# Results for crystals that contain tantalum: density and volume per atom

Calculations with PBEsol in the unnamed code provided the density and volume per atom of the 17 crystals that contain tantalum collected in the following table. Of the quantities listed, the mean atomic mass alone is taken from the formula and not from the calculations.

| crystal | structure | mean atomic mass (u) | density (g/cm³) | volume per atom (Å³) |
|---|---|---|---|---|
| Ta8Ni3Pt | P422 | 152 | 15.989 | 15.741 |
| Hf2TaSi2 | P4/mbm | 119 | 11.744 | 16.801 |
| Ta8Nb2B5 | C2/m | 112 | 13.088 | 14.272 |
| TaW2Ge6 | C222 | 109 | 11.937 | 15.216 |
| TaW2N3 | R32 | 98 | 15.969 | 10.237 |
| TaNb2Co3 | Cm | 91 | 10.848 | 13.867 |
| TaVSe8 | P422 | 86 | 6.758 | 21.222 |
| Ta5VC6 | P-3m1 | 86 | 13.418 | 10.599 |
| TiTaN | P4/nmm | 81 | 10.818 | 12.424 |
| Ta3FeS6 | P6_322 | 79 | 8.276 | 15.872 |
| TaNb2N3 | P-6m2 | 68 | 10.624 | 10.649 |
| Zr2TaC3 | P-3m1 | 67 | 9.168 | 12.058 |
| TaVN2 | P-6 | 65 | 10.476 | 10.300 |
| Ta2O5 | Pmm2 | 63 | 8.489 | 12.349 |
| TaNb3B4 | Pm-3m | 63 | 8.738 | 11.946 |
| KNaTa2S6 | P4/mmm | 62 | 4.642 | 22.048 |
| TiTaNb2C4 | P3m1 | 58 | 7.738 | 12.411 |

The values of the density span the interval between 4.642 g/cm³, found for KNaTa2S6, and 15.989 g/cm³, found for Ta8Ni3Pt. In general, the mean atomic mass tends to be higher where the density is higher.

A counterexample is provided by TaVN2 and TaVSe8. With a density of 10.476 g/cm³, TaVN2 exceeds the 6.758 g/cm³ of TaVSe8 in this respect, yet its mean atomic mass is lower: 65 u, as opposed to 86 u for TaVSe8. That TaVSe8 is less dense than TaVN2 while having the heavier atoms is explained by the space they occupy: 21.222 Å³ per atom in TaVSe8 and 10.300 Å³ in TaVN2. Density depends only on mean atomic mass and volume per atom, and here the volume prevails. For Ta8Ni3Pt the density is 15.989 g/cm³ and for TaW2N3 it is 15.969 g/cm³, almost the same value, while the mean atomic mass amounts to 152 u for the former and 98 u for the latter.